Crystals that contain aluminium: minimum direct gaps

I calculated the minimum direct gaps for 15 crystals that contain aluminium with SCAN, using VASP, and list the results below. All structures used here had first been relaxed with PBEsol. The mean atomic mass needs no calculation. I derived it from the formula of each crystal.

```
crystal        structure  mean atomic mass (u)  minimum direct gap (eV)
ScAlGaN3            P3m1                 30.61                    2.501
Al2GaAsN4             Pm                 31.83                    1.351
Al2In4Sb2AsP3         Cm                 77.05                    0.527
AlInAsP             P3m1                 61.92                    1.253
Zn3AlInO6            R3m                 39.45                    0.647
Sc3AlN4             R-3m                 27.23                    1.902
AlInO3               R32                 37.96                    3.441
Al4AsP3              R3m                 34.47                    2.590
SrHfAl2O6         P4/mmm                 41.61                    3.149
AlInSbP             Pmm2                 73.63                    0.495
MgAl2O4             Imma                 20.32                    5.535
Al3GaO6               Cm                 24.67                    4.857
LaAlO3              R-3c                 42.78                    4.611
Sc2Al3GaN6            Cm                 27.05                    2.133
AlIn2Sb3            P3m1                103.65                    0.266
```

MgAl2O4 has the largest minimum direct gap in the table, at 5.535 eV, and AlIn2Sb3 the smallest, at 0.266 eV. I see a general tendency for the minimum direct gap to decrease as the mean atomic mass increases. The tendency does not hold for LaAlO3 and Sc3AlN4. Although LaAlO3 has the higher mean atomic mass, 42.78 u compared with 27.23 u, its minimum direct gap of 4.611 eV is larger than the 1.902 eV of Sc3AlN4. The 3 crystals that contain antimony have a mean minimum direct gap of 0.429 eV, against 2.831 eV for the others.